Maximum atomic spin moment, density and density of states near the Fermi level of crystals of space group Fmmm

This table brings together 15 crystals of space group Fmmm and their maximum atomic spin moment, density and density of states near the Fermi level. The numbers come from PBE calculations run in VASP 6.6.1.

| crystal | max. spin moment of an atom (μB) | density (g/cm³) | DOS within 0.2 eV of the Fermi level (states/eV per atom) |
|---|---|---|---|
| Fe2Co | 2.534 | 8.218 | 0.7 |
| FeNiB | 1.822 | 7.788 | 0.8 |
| CoNiB | 0.712 | 8.183 | 0.8 |
| MnFe2 | 2.150 | 8.238 | 1.1 |
| Co2PbCO | 0.156 | 7.550 | 0.5 |
| CoPdB | 1.075 | 9.308 | 0.9 |
| MnFeB | 1.788 | 7.510 | 1.0 |
| MnFe2Co2 | 2.325 | 8.426 | 1.4 |
| FePtB | 2.464 | 13.073 | 0.6 |
| BaCo2CO | 0.075 | 5.429 | 0.5 |
| Fe2Pd | 2.790 | 9.105 | 0.9 |
| FeCoB | 1.924 | 7.867 | 0.8 |
| SrCo2CO | 0.133 | 4.898 | 0.5 |
| MnSnBi | 3.209 | 9.342 | 0.6 |
| FeMo2 | 2.226 | 9.508 | 0.7 |

The maximum atomic spin moment ranges from 0.075 μB for BaCo2CO up to 3.209 μB for MnSnBi. If you sort the crystals by density, the maximum atomic spin moment generally climbs along with it, if not at every single step. Not all crystals follow this pattern. The density is higher for CoPdB (9.308 g/cm³) than for Fe2Co (8.218 g/cm³), whereas the maximum atomic spin moment of CoPdB (1.075 μB) is smaller than that of Fe2Co (2.534 μB). On average, the maximum atomic spin moment is 0.121 μB for the 3 crystals that contain oxygen and 2.085 μB for the rest.

In general, PBE gives slightly too large volumes and therefore slightly too low densities.